This table shows the lattice parameter c, formation energy and Fermi velocity of 9 crystals of space group I4/mmm that contain molybdenum. None of the values is measured: all were calculated in VASP 6.6.1 with PBE.

```
crystal  c (Å)  formation energy (eV/atom)  mean Fermi velocity (×10⁵ m/s)
TiMo2    9.606                     -0.1530                            4.71
Pd3Mo    8.040                     -0.0587                            3.60
Al2Mo    8.798                     -0.0969                            3.06
NiMo2    8.401                      0.2080                            1.96
Ni2Mo    7.829                     -0.0094                            1.81
Al3Mo    8.384                     -0.2569                            3.03
CrMo2    9.200                      0.0723                            5.64
WMo2     9.517                     -0.0057                            6.95
MoGe2    8.291                     -0.1369                            3.88
```

There is a tendency in the table for the Fermi velocity to be higher where the lattice parameter c is larger. We should not read too much into this tendency. For NiMo2 the lattice parameter c is 8.401 Å and for Pd3Mo it is 8.040 Å, so NiMo2 has the larger lattice parameter c. Its Fermi velocity, however, is lower, at 1.96 ×10⁵ m/s against 3.60 ×10⁵ m/s.

The same kind of exception appears for Al2Mo and MoGe2. Although the lattice parameter c of Al2Mo (8.798 Å) is larger than that of MoGe2 (8.291 Å), the Fermi velocity of Al2Mo (3.06 ×10⁵ m/s) is lower than that of MoGe2 (3.88 ×10⁵ m/s). The Fermi velocity of WMo2, 6.95 ×10⁵ m/s, is the highest in the table, while that of Ni2Mo, 1.81 ×10⁵ m/s, is the lowest.